The 10 point defects in crystals that contain nitrogen in the table below were calculated with PBE+D3(BJ) in CP2K 2026.2, and for each we give the gap between filled and empty levels and maximum atomic spin moment. Structural relaxation was carried out separately, with PBE, ahead of these calculations.

```
crystal  crystal structure                                      defect  gap between filled and empty levels (eV)  max. spin moment of an atom (μB)
GaN               wurtzite           Ga interstitial, cell of 37 atoms                                     0.000                              0.28
AlGa2N3             P6_3mc                  Pb-doped, cell of 36 atoms                                     0.000                              0.25
NaH2N                 Fddd                   C-doped, cell of 32 atoms                                     1.427                              0.90
Si2GeN4                 Pm            N interstitial, cell of 29 atoms                                     0.881                              0.45
Ga3AlN4              P-43m                Ga vacancy, cell of 31 atoms                                     0.442                              0.69
AlB2N3              Cmc2_1            N interstitial, cell of 49 atoms                                     0.976                              0.70
Si2N2O              Cmc2_1                  Sb-doped, cell of 30 atoms                                     0.604                              0.48
Si3N4                I-43d                  Ga-doped, cell of 28 atoms                                     0.000                              0.11
AlN               wurtzite            N interstitial, cell of 37 atoms                                     0.390                              0.65
AlIn3N4                 Pm  In vacancy (site 2 of 3), cell of 31 atoms                                     0.221                              0.75
```

Broadly, where the maximum atomic spin moment is larger, the gap between filled and empty levels is larger too. One departure concerns the In vacancy in AlIn3N4 and the N interstitial in Si2GeN4. With 0.75 μB, the In vacancy in AlIn3N4 has a larger maximum atomic spin moment than the N interstitial in Si2GeN4 with 0.45 μB, but its gap between filled and empty levels is smaller: 0.221 eV compared with 0.881 eV. The mean gap between filled and empty levels is 0.147 eV among the 3 entries that contain gallium and 0.643 eV among those that do not.